This table gives 21 crystals that contain tellurium with their effective hole mass and effective electron mass, calculated in GPAW 26.7.0 with LDA. Before these runs, each structure was relaxed with r2SCAN+D3(BJ). The mean atomic mass column comes from the formula, not from the calculations.

| crystal | structure | hole mass (mₑ) | electron mass (mₑ) | mean atomic mass (u) |
|---|---|---|---|---|
| AlIn7Te8 | Cm | 0.11 | 0.06 | 115.7 |
| Bi2Te3 | R-3m | 0.13 | 0.09 | 160.2 |
| In4TeSeS2 | Pm | 0.16 | 0.09 | 91.2 |
| Ga6TeSe5 | Cm | 0.20 | 0.10 | 78.4 |
| Ga6Te2Se3S | Cm | 0.27 | 0.14 | 78.5 |
| GaTe | C2/m | 0.30 | 0.15 | 98.7 |
| Sb2Te2S | Cm | 0.36 | 0.15 | 106.2 |
| Al2GaTe3 | C2/m | 0.41 | 0.23 | 84.4 |
| TeBr2 | rutile | 0.66 | 0.38 | 95.8 |
| W3MoTeS7 | Cm | 0.78 | 0.58 | 83.3 |
| W4TeSe3S4 | Pm | 0.84 | 0.47 | 102.3 |
| ScSb3Te2Se4 | Cm | 0.84 | 0.23 | 98.1 |
| TeI | C2/m | 0.90 | 0.27 | 127.2 |
| Mo4TeSe3S4 | Pm | 0.95 | 0.65 | 73.0 |
| Na4SrTe2F2 | P4/mmm | 0.97 | 0.35 | 52.5 |
| WTeSe | P6_3mc | 1.01 | 0.46 | 130.1 |
| W3MoTe2Se2S4 | Pm | 1.02 | 0.53 | 99.1 |
| W3MoTe4S4 | Pm | 1.20 | 0.53 | 107.2 |
| W3MoTe3SeS4 | Pm | 1.20 | 0.54 | 103.1 |
| TeBr | C2/m | 1.58 | 0.26 | 103.8 |
| BiTeBr | Pnma | 1.80 | 0.25 | 138.8 |

Effective electron mass tends to be larger where effective hole mass is larger. One exception: the effective hole mass of BiTeBr is larger than that of W3MoTeS7, 1.80 mₑ against 0.78 mₑ, yet its effective electron mass, 0.25 mₑ, is smaller than 0.58 mₑ. Crystals that contain molybdenum (5 of them) average 0.57 mₑ in effective electron mass. The others average 0.23 mₑ.